## Crystals that contain palladium: Young's modulus, formation energy and longitudinal speed of sound

This file holds Young's modulus, formation energy and longitudinal speed of sound for 8 crystals that contain palladium. The values come from LDA calculations run in VASP.

```
crystal      structure  Young's modulus (GPa)  formation energy (eV/atom)  longitudinal speed of sound (km/s)
AlPd         CsCl type                 157.34                      -0.917                                 5.7
PdPt3Si4            Pm                 205.68                      -0.715                                 5.1
Ni2PdPtSi2        P3m1                 140.40                      -0.538                                 4.8
PdSn2         fluorite                  66.90                      -0.447                                 3.9
Be5Pd            F-43m                 338.12                      -0.343                                 8.5
PdAs2             C2/c                 118.73                      -0.286                                 4.6
Zn2PdRu           Pmm2                 197.20                      -0.113                                 5.3
Ni3Pd       Cu3Au type                 263.55                       0.045                                 6.0
```

The highest longitudinal speed of sound belongs to Be5Pd (8.5 km/s). The lowest longitudinal speed of sound belongs to PdSn2 (3.9 km/s). In most cases, the longitudinal speed of sound is higher where the Young's modulus is higher. This is a tendency, not a rule. Compare PdPt3Si4 and AlPd. PdPt3Si4 has the higher Young's modulus, 205.68 GPa against 157.34 GPa. But its longitudinal speed of sound is lower, 5.1 km/s against 5.7 km/s.